## Longitudinal speed of sound and transverse speed of sound for crystals that contain tantalum

Here are longitudinal speed of sound and transverse speed of sound for 16 crystals that contain tantalum. The calculations used SevenNet-0 and were carried out in SevenNet.

```json
[
  {"crystal": "KNaTa2O6 (P4/mmm)", "longitudinal speed of sound (km/s)": 7.03, "transverse speed of sound (km/s)": 3.99},
  {"crystal": "YTaSi2O8 (I-4)", "longitudinal speed of sound (km/s)": 6.99, "transverse speed of sound (km/s)": 3.68},
  {"crystal": "Ca3Ta4SnO14 (R-3m)", "longitudinal speed of sound (km/s)": 6.31, "transverse speed of sound (km/s)": 3.59},
  {"crystal": "TaVN2 (Amm2)", "longitudinal speed of sound (km/s)": 6.66, "transverse speed of sound (km/s)": 3.26},
  {"crystal": "Ti3Ta3Si2C4 (P3m1)", "longitudinal speed of sound (km/s)": 6.05, "transverse speed of sound (km/s)": 3.12},
  {"crystal": "HfTiTaRuO8 (P-1)", "longitudinal speed of sound (km/s)": 6.37, "transverse speed of sound (km/s)": 3.09},
  {"crystal": "TiTaSiC (R3m)", "longitudinal speed of sound (km/s)": 5.79, "transverse speed of sound (km/s)": 2.92},
  {"crystal": "Ta5MoC6 (C2/m)", "longitudinal speed of sound (km/s)": 5.89, "transverse speed of sound (km/s)": 2.86},
  {"crystal": "TaRuO4 (Pmn2_1)", "longitudinal speed of sound (km/s)": 5.86, "transverse speed of sound (km/s)": 2.66},
  {"crystal": "LuScTa2O8 (Cm)", "longitudinal speed of sound (km/s)": 5.61, "transverse speed of sound (km/s)": 2.62},
  {"crystal": "TiTaCo9Mo (P4mm)", "longitudinal speed of sound (km/s)": 5.33, "transverse speed of sound (km/s)": 2.42},
  {"crystal": "TaRhRu2 (P4/mmm)", "longitudinal speed of sound (km/s)": 4.90, "transverse speed of sound (km/s)": 1.72},
  {"crystal": "Ta2Co (I4/mcm)", "longitudinal speed of sound (km/s)": 4.36, "transverse speed of sound (km/s)": 1.61},
  {"crystal": "TaPt6Mo (P-6m2)", "longitudinal speed of sound (km/s)": 3.98, "transverse speed of sound (km/s)": 1.55},
  {"crystal": "Ta3WMo2 (Amm2)", "longitudinal speed of sound (km/s)": 4.30, "transverse speed of sound (km/s)": 1.53},
  {"crystal": "TiTaW2 (F-43m)", "longitudinal speed of sound (km/s)": 4.30, "transverse speed of sound (km/s)": 1.43}
]
```

The longitudinal speed of sound ranges from 3.98 km/s for TaPt6Mo to 7.03 km/s for KNaTa2O6. Where the longitudinal speed of sound is higher, the transverse speed of sound is usually higher too.

TiTaW2 and TaPt6Mo are one exception to this. The longitudinal speed of sound of TiTaW2 is higher (4.30 km/s against 3.98 km/s). Its transverse speed of sound is lower (1.43 km/s against 1.55 km/s). The 6 crystals that contain oxygen have a mean longitudinal speed of sound of 6.36 km/s. The others have a mean of 5.16 km/s.

These calculations do not show whether each crystal can be made. Some of them exist only on paper.